Data memo: maximum gap near the Fermi level and substitution energy of point defects in crystals that contain cadmium

This table collects maximum gap near the Fermi level and substitution energy for 7 point defects in crystals that contain cadmium, all obtained from PBEsol calculations in CP2K 2026.2.

| crystal | crystal structure | defect | max. gap near the Fermi level (eV) | substitution energy (eV) |
|---|---|---|---|---|
| CdHg5Te6 | P1 | Ag-doped, cell of 24 atoms | 0.238 | 0.49 |
| Cs4CdAsP | R3m | Bi-doped, cell of 28 atoms | 0.281 | 0.62 |
| CdSe | zinc blende | In-doped, cell of 32 atoms | 0.310 | 0.57 |
| CdTe | I-4m2 | Au-doped, +0.75% biaxial strain in the (001) plane, cell of 32 atoms | 0.340 | 1.34 |
| CdAg2SnSe2S2 | Fmm2 | Br-doped, cell of 32 atoms | 0.440 | 0.04 |
| Sc2CdS4 | spinel | Zn-doped, cell of 28 atoms | 0.692 | -0.27 |
| CdS | wurtzite | In-doped, cell of 36 atoms | 0.943 | 0.81 |

For these crystals, the substitution energy is not a useful indicator of the maximum gap near the Fermi level. The extremes of maximum gap near the Fermi level are 0.943 eV for In-doped CdS and 0.238 eV for Ag-doped CdHg5Te6.